**Formation energy, mean nearest-neighbour distance and density of crystals of space group Pc from calculation**

For 11 crystals of space group Pc, we calculated the formation energy, mean nearest-neighbour distance and density with MACE-MPA-0, using MACE. The results are given below. Mean atomic masses are obtained from the formula and are not results of the calculations.

| crystal | formation energy (eV/atom) | mean atomic mass (u) | mean nearest-neighbour distance (Å) | density (g/cm³) |
|---|---|---|---|---|
| TaAsP4O10 | -1.837 | 33.73 | 1.6529 | 3.70 |
| TaSbP4O10 | -1.872 | 36.66 | 1.6668 | 3.99 |
| TaBiP4O10 | -1.876 | 42.11 | 1.6733 | 4.54 |
| SnSiO4 | -2.218 | 35.13 | 1.7454 | 3.58 |
| BeAg2SiO4 | -1.868 | 39.60 | 1.8390 | 5.65 |
| Na2ZnSiO4 | -2.281 | 25.43 | 1.8593 | 3.22 |
| GaInAsP | -0.307 | 72.61 | 2.4559 | 4.82 |
| HfTiS4 | -1.270 | 59.10 | 2.4781 | 5.27 |
| VMoSe4 | -0.356 | 77.13 | 2.5526 | 6.25 |
| Ti2SiGe3 | -0.443 | 56.95 | 2.6037 | 6.08 |
| RbKSnI6 | -1.032 | 111.63 | 3.0922 | 4.07 |

VMoSe4 has the highest density in the table, and Na2ZnSiO4 has the lowest density. Where the formation energy is higher, the density is usually higher too. The trend does not hold for TaAsP4O10 and TaBiP4O10. Although the formation energy of TaAsP4O10 is higher (-1.837 eV/atom compared with -1.876 eV/atom), its density is lower, at 3.70 g/cm³ against 4.54 g/cm³. The comparison of RbKSnI6 with BeAg2SiO4 gives another counterexample. Of the two, RbKSnI6 has the higher formation energy, -1.032 eV/atom against -1.868 eV/atom. Its density, however, is lower than that of BeAg2SiO4, 4.07 g/cm³ against 5.65 g/cm³.